The following table reports calculated density and volume per atom for 9 crystals that contain fluorine, obtained with PBE in VASP 6.6.1. The mean atomic mass is included for reference and is fixed by the formula, independent of the calculations.

```
crystal            mean atomic mass (u)  density (g/cm³)  volume per atom (Å³)
HfBF (P-6m2)                         69              7.8                  14.8
NaF (wurtzite)                       21              2.2                  15.6
Rb2TlNiF6 (Fm-3m)                    55              5.1                  17.7
HfSiF (P3m1)                         75              6.1                  20.4
Sn2F3 (R-3c)                         59              5.4                  18.1
LaF5 (P-6m2)                         39              3.9                  16.4
Y3Zr2F (R-3m)                        78              5.3                  24.6
Pb3F2 (P-3m1)                       132              8.9                  24.8
Bi3F (P4/mmm)                       161             10.2                  26.2
```

The mean atomic mass and the density are positively correlated: where the mean atomic mass is higher, the density is usually higher too. This trend is not without exceptions. Y3Zr2F has a higher mean atomic mass than HfBF (78 u against 69 u), yet its density is lower (5.3 g/cm³ against 7.8 g/cm³). Because density is the ratio of mean atomic mass to volume per atom, Y3Zr2F can be less dense than HfBF while having the heavier atoms. Its atoms take up more room (24.6 Å³ compared with 14.8 Å³), and this fully explains the difference.